The values in the table were obtained from PET-OMat-S calculations in UPET 0.3.1 and cover the elastic constant C13 and Debye temperature of 9 crystals of space group P4/mmm.

```
crystal   C13 (GPa)  elastic Debye temperature (K)
VZn2Au       105.55                          265.7
NbZnNi2      137.84                          402.8
CuGeTe2       23.90                          205.0
BeFeCo2      130.91                          550.6
Ga3Co2Ir     140.85                          354.7
TiCoF6        26.22                          441.7
CsBe4P3       23.27                          442.7
Zn4Ni5Si     135.99                          385.7
TaCo2Ru      168.91                          430.0
```

In this set, the elastic constant C13 was highest for TaCo2Ru, with 168.91 GPa, and lowest for CsBe4P3, with 23.27 GPa. In this table, the Debye temperature and the elastic constant C13 showed no clear relation.